## Crystals that contain selenium: mean nearest-neighbour distance and lattice thermal conductivity at 300 K

Calculations with PBEsol in GPAW give the mean nearest-neighbour distance and lattice thermal conductivity at 300 K of the 6 crystals that contain selenium shown in the table.

| crystal | mean nearest-neighbour distance (Å) | lattice thermal conductivity at 300 K (W/(m K)) |
|---|---|---|
| Be2SeS (I-42d) | 2.1371 | 58 |
| FeSe2 (Pnnm) | 2.3341 | 31 |
| Zn2SeS (P-4m2) | 2.3579 | 20 |
| NaLi7Se4 (P-43m) | 2.6094 | 5 |
| Na2Se (antifluorite) | 2.9327 | 4 |
| CsLaSe2 (R-3m) | 3.1556 | 2 |

Ranked by lattice thermal conductivity at 300 K and by mean nearest-neighbour distance, the crystals stand in exactly opposite sequences. Among these crystals the mean nearest-neighbour distance is largest for CsLaSe2 (3.1556 Å) and smallest for Be2SeS (2.1371 Å).